### Calculated mean nearest-neighbour distance and minimum optical phonon frequency for crystals that contain phosphorus

For 11 crystals that contain phosphorus, the mean nearest-neighbour distance and minimum optical phonon frequency given here were computed at the PBEsol level using the unnamed code.

```
crystal      structure  mean nearest-neighbour distance (Å)  min. optical phonon at Γ (cm⁻¹)
Ga3P2N            P3m1                                2.154                            70.11
Al3Ga5As4P4         Cm                                2.383                            63.18
Hf2PC              R3m                                2.237                            54.47
Al2PN           Pmn2_1                                2.018                            82.11
Al3As2P           Imm2                                2.400                            92.18
BPO4               I-4                                1.478                           224.19
Ga7Sb2As4P         R3m                                2.456                            29.77
Al2In2P3N         Pmm2                                2.205                            65.26
In4SbAsP2          R3m                                2.594                            28.44
AlGa2In2P5          Cm                                2.395                            61.11
Ga3SbAsP          Imm2                                2.456                            56.73
```

The highest minimum optical phonon frequency in the table belongs to BPO4 (224.19 cm⁻¹), and the lowest to In4SbAsP2 (28.44 cm⁻¹). A larger mean nearest-neighbour distance usually goes with a lower minimum optical phonon frequency in this table. The trend does not hold for Al3As2P and Hf2PC. Although the mean nearest-neighbour distance of Al3As2P is larger (2.400 Å compared with 2.237 Å), its minimum optical phonon frequency of 92.18 cm⁻¹ is higher than the 54.47 cm⁻¹ of Hf2PC. The 3 crystals that contain antimony have a mean minimum optical phonon frequency of 38.31 cm⁻¹, compared with 89.08 cm⁻¹ for the others.